The defect formation energy and density of states near the Fermi level of point defects in crystals that contain nickel

Calculations with PBEsol in GPAW give the defect formation energy and density of states near the Fermi level of the 7 point defects in crystals that contain nickel listed in the table below.

```
crystal    crystal structure                                                defect  defect formation energy (eV)  DOS within 0.4 eV of the Fermi level (states/eV per atom)
TiCoNiSi6               P3m1                   Co-on-Ni antisite, cell of 36 atoms                         −0.33                                                      0.295
Al4NiCu3                Pmmm           Cu vacancy (14-fold site), cell of 31 atoms                          0.27                                                      0.224
Al5Ni2                  C2/m  Al vacancy (next to 8 Al and 5 Ni), cell of 27 atoms                          0.38                                                      0.362
TiNiSi2                 Pmmn                   Ti-on-Ni antisite, cell of 32 atoms                          0.58                                                      0.508
NiH                rock salt                      B interstitial, cell of 33 atoms                          1.11                                                      0.360
CoNiSi4                 R-3m                          Co vacancy, cell of 23 atoms                          3.07                                                      0.248
Co3NiSi8              I4/mmm                     Si interstitial, cell of 25 atoms                          3.13                                                      0.229
```

Between the defect formation energy and the density of states near the Fermi level no clear relation can be seen in this table.